Maximum atomic spin moment, maximum gap near the Fermi level and maximum shift of a host atom of point defects in crystals that contain lithium

The table lists the maximum atomic spin moment, maximum gap near the Fermi level and maximum shift of a host atom of 10 point defects in crystals that contain lithium. All values were calculated with r2SCAN in the unnamed code.

| crystal | crystal structure | defect | max. spin moment of an atom (μB) | max. gap near the Fermi level (eV) | max. shift of a host atom (Å) |
|---|---|---|---|---|---|
| LiBiO3 | R-3 | Bi vacancy, cell of 39 atoms | 0.748 | 0.6 | 0.35 |
| Li2MnN2 | P-3m1 | N vacancy, cell of 44 atoms | 2.941 | 0.9 | 0.06 |
| Na2LiRh3O6 | C2/m | Rh-on-Na antisite, cell of 36 atoms | 1.373 | 1.0 | 0.10 |
| LiGe2N3 | Cmc2_1 | N vacancy (3-fold site), cell of 35 atoms | 0.120 | 1.3 | 0.23 |
| Li2ZrTeO6 | R3 | Te vacancy, cell of 39 atoms | 0.771 | 1.7 | 0.52 |
| LiTaO3 | R3c | Ta vacancy, cell of 39 atoms | 0.968 | 2.2 | 0.71 |
| LiNO3 | R-3c | Li vacancy, cell of 29 atoms | 0.043 | 3.6 | 0.13 |
| Na3LiAl4O8 | C2 | Al vacancy (site 1 of 3), cell of 31 atoms | 0.608 | 3.6 | 0.47 |
| LiNbO3 | R3c | Li vacancy, cell of 39 atoms | 0.125 | 3.7 | 0.15 |
| Na3Li3CdBr8 | C2/m | Li vacancy (site 2 of 2), cell of 29 atoms | 0.092 | 3.9 | 0.22 |

We see no clear link between the maximum shift of a host atom and the maximum gap near the Fermi level here.